Calculated values of maximum shift of a host atom, outward shift of the neighbours, maximum gap near the Fermi level and defect formation energy are given below for 9 point defects in crystals that contain bromine. All were obtained with PBEsol using Quantum ESPRESSO.

```
crystal    crystal structure                                                                  defect  max. shift of a host atom (Å)  mean outward shift of neighbours (Å)  max. gap near the Fermi level (eV)  defect formation energy (eV)
Ca2BrN                  R-3m  N vacancy, +2.25% biaxial strain in the (0001) plane, cell of 27 atoms                          0.178                                   0.2                               0.931                          3.56
Ti2BrN2F                   –                       Ti vacancy (4-fold site), sheet, cell of 23 atoms                          0.992                                   0.1                               0.612                          9.99
NaAgBrCl                 R3m                                     Na-on-Ag antisite, cell of 28 atoms                          0.060                                   0.0                               2.244                         −2.73
CaBrF                 P4/nmm                                            Br vacancy, cell of 23 atoms                          0.011                                   0.0                               3.405                          4.23
Pb2BrClF2               P4mm                                             F vacancy, cell of 23 atoms                          0.074                                   0.0                               2.101                          4.84
K2BrCl                P4/mmm                                     Cl-on-Br antisite, cell of 32 atoms                          0.047                                   0.0                               4.354                         −0.29
Na2BrCl               P4/mmm                                     Cl-on-Br antisite, cell of 32 atoms                          0.068                                  −0.1                               4.439                         −0.36
CsBrF4                  Immm                               F vacancy (site 1 of 3), cell of 23 atoms                          0.175                                  −0.1                               1.822                          2.55
Ba2CuBrO2               R-3m                                             O vacancy, cell of 23 atoms                          0.176                                  −0.2                               1.137                          4.94
```

The maximum gap near the Fermi level is mostly smaller where the maximum shift of a host atom is larger. Against this trend, the maximum gap near the Fermi level of the Cl-on-Br antisite in Na2BrCl (4.439 eV) is larger than that of the Br vacancy in CaBrF (3.405 eV), even though the maximum shift of a host atom of the Cl-on-Br antisite in Na2BrCl (0.068 Å) is larger than that of the Br vacancy in CaBrF (0.011 Å). The mean maximum gap near the Fermi level amounts to 3.284 eV among the 4 crystals that contain chlorine and to 1.581 eV among the rest. The maximum gap near the Fermi level ranges from 0.612 eV for the Ti vacancy in Ti2BrN2F to 4.439 eV for the Cl-on-Br antisite in Na2BrCl.

The energies listed are for neutral defects, the atoms being exchanged with the pure elements.